The table below lists the ionisation energy and mean nearest-neighbour distance of 9 films with (110) faces, all calculated with LDA in the unnamed plane-wave code.

\begin{tabular}{lrrrr}
\hline
crystal & crystal structure & film & ionisation energy (eV) & mean nearest-neighbour distance (Å) \\
\hline
TiO2(110) & rutile & 6.4 Å & 7.794 & 1.8310 \\
BN(110) & zinc blende & 15.3 Å & 6.937 & 1.5246 \\
SiS2(110) & I-42d & 17.1 Å & 6.828 & 2.0978 \\
AlN(110) & zinc blende & 13.8 Å & 5.859 & 1.8475 \\
AlAgTe2(110) & I-42d & 6.6 Å & 5.583 & 2.5934 \\
PbTe(110) & rock salt & 4.5 Å & 4.837 & 2.9824 \\
In4Se3(110) & Pnnm & 9.3 Å & 4.835 & 2.6982 \\
InSb(110) & – & 14 Å, Sb at the surface & 4.684 & 2.7826 \\
GaSb(110) & zinc blende & 12.8 Å & 4.646 & 2.6089 \\
\hline
\end{tabular}

Crystals with a higher ionisation energy mostly have a smaller mean nearest-neighbour distance, though not in every case. Compare PbTe(110) and GaSb(110): PbTe(110) has an ionisation energy of 4.837 eV and GaSb(110) one of 4.646 eV, so PbTe(110) has the higher ionisation energy. Its mean nearest-neighbour distance is larger, though: 2.9824 Å for PbTe(110), 2.6089 Å for GaSb(110). The mean nearest-neighbour distance runs from 1.5246 Å for BN(110) up to 2.9824 Å for PbTe(110).